# A table of work function and density of states near the Fermi level for films with (100) faces that contain gallium

We calculated the work function and density of states near the Fermi level of 7 films with (100) faces that contain gallium with optB86b-vdW, using VASP, and collect the results here. All calculations start from structures relaxed with PBEsol.

```
crystal             crystal structure                     film  work function (eV)  DOS within 0.2 eV of the Fermi level (states/eV per atom)
Ta5Ga9Cd6(100)                      –  10 Å, Cd at the surface                4.54                                                      0.615
Ta2AlGa4Tl(100)                     –   8 Å, Tl at the surface                4.52                                                      0.575
Ta2AlGa4In(100)                     –   8 Å, In at the surface                4.55                                                      0.548
TaAlGa2(100)                        –   8 Å, Al at the surface                4.61                                                      0.505
NbGa3(100)                     I4/mmm                    9.4 Å                4.61                                                      0.484
GaInNi2Pd2Sb2(100)                  –   7 Å, Ga at the surface                4.71                                                      0.437
Ta2AlGa4Sn(100)                     –   8 Å, Sn at the surface                4.46                                                      0.366
```

The density of states near the Fermi level spans from 0.366 states/eV per atom for Ta2AlGa4Sn(100) to 0.615 states/eV per atom for Ta5Ga9Cd6(100). Across the table, the density of states near the Fermi level does not follow the work function in any obvious way.